Density, formation energy and lattice parameter a of crystals of space group Pmmn that contain titanium

For 9 crystals of space group Pmmn that contain titanium, the density, formation energy and lattice parameter a given here were computed with PBEsol, using VASP.

\begin{tabular}{lrrr}
\hline
crystal & density (g/cm³) & formation energy (eV/atom) & a (Å) \\
\hline
TiV & 5.58 & 0.15 & 2.5716 \\
HfTiO4 & 7.85 & -3.31 & 3.4474 \\
HfTiGe2 & 9.12 & -0.54 & 3.7691 \\
ZrTiSi2 & 5.00 & -0.64 & 3.6702 \\
HfTiS4 & 4.47 & -1.35 & 3.4875 \\
TiNb & 6.80 & 0.10 & 2.7036 \\
ZrTi & 5.88 & 0.08 & 3.0409 \\
TiNiSi2 & 5.19 & -0.59 & 3.8429 \\
TiW & 12.02 & 0.21 & 2.6212 \\
\hline
\end{tabular}

As a rule, though with exceptions, a crystal whose lattice parameter a is larger has a lower formation energy. Not every pair follows it, however. For HfTiGe2 the lattice parameter a is 3.7691 Å and for HfTiO4 it is 3.4474 Å, so HfTiGe2 has the larger lattice parameter a, but its formation energy of -0.54 eV/atom is higher than the -3.31 eV/atom found for HfTiO4. No crystal here exceeds TiNiSi2 in lattice parameter a, and none falls below TiV, whose value of 2.5716 Å compares with 3.8429 Å for TiNiSi2.